Listed in the table are the change in volume per atom and distance to the site's neighbours of 11 point defects in crystals that contain zinc, computed with LDA using the SIESTA code.

| crystal | crystal structure | defect | change in volume (%) | mean distance to neighbours (Å) |
|---|---|---|---|---|
| ZnCdTe2 | P-4m2 | 25% Bi | 4.990 | 3.0153 |
| Zn3HgSe2S2 | Amm2 | 25% Sb | 4.634 | 2.5567 |
| Mg2ZnCdO4 | P3m1 | 6.25% Cl | 4.402 | 2.3647 |
| MgZnSe2 | P3m1 | 16.7% Sb | 2.920 | 2.7511 |
| ZnTe | zinc blende | Zr-doped, cell of 32 atoms | 2.148 | 2.7887 |
| Zn4SeS3 | Pm | 8.33% Cl | 2.117 | 2.4817 |
| ZnCd3Se4 | P-43m | Al-doped, cell of 32 atoms | 1.330 | 2.4282 |
| Mg5ZnO6 | P2/m | 8.33% N | 0.825 | 2.1006 |
| ZnCd2HgS4 | P3m1 | 6.25% As | 0.495 | 2.5318 |
| Mg3Zn4O7 | Cm | 7.14% N | 0.486 | 1.9686 |
| MgZnO2 | Pmma | 12.5% Al, +2% biaxial strain in the (100) plane | 0.091 | 1.8943 |

- Of all the crystals in the table, ZnCdTe2 with 25% Bi has the largest change in volume per atom, at 4.990 %, and MgZnO2 with 12.5% Al the smallest change in volume per atom, at 0.091 %.
- As a rule, though not without exceptions, the crystals whose distance to the site's neighbours is larger also have a larger change in volume per atom.
- ZnCd2HgS4 with 6.25% As and Mg2ZnCdO4 with 6.25% Cl are an example that does not fit. Although the distance to the site's neighbours of ZnCd2HgS4 with 6.25% As is larger (2.5318 Å, versus 2.3647 Å for Mg2ZnCdO4 with 6.25% Cl), its change in volume per atom is smaller (0.495 %, versus 4.402 %).
- We see a further exception when Zr-doped ZnTe is compared with Zn3HgSe2S2 with 25% Sb. Here Zr-doped ZnTe has the larger distance to the site's neighbours, 2.7887 Å against 2.5567 Å for Zn3HgSe2S2 with 25% Sb. Its change in volume per atom, however, is smaller: 2.148 % for Zr-doped ZnTe and 4.634 % for Zn3HgSe2S2 with 25% Sb.